Using VASP 6.6.1 with r2SCAN, the band gap on the k-point mesh and maximum atomic spin moment were calculated for 9 crystals of space group Imma, and the results are collected below. The geometries were not optimised in these runs but taken from relaxations performed with PBE+U. Gaps under 0.1 eV are given as zero.

```
crystal	gap on the k-point mesh (eV)	max. spin moment of an atom (μB)
MgMnSnO4	1.4	4.5
LiCoSbO4	1.3	2.7
Li2FePdF7	1.1	4.3
VTl2CoF7	1.0	2.8
KMnCrF6	0.9	4.6
KCrFeF6	0.5	3.7
TiMnCuO4	0.2	3.9
VGaAgO4	0.0	1.1
MnAlTl2O4	0.0	4.5
```

Comparing band gap on the k-point mesh with maximum atomic spin moment across the table reveals no clear trend.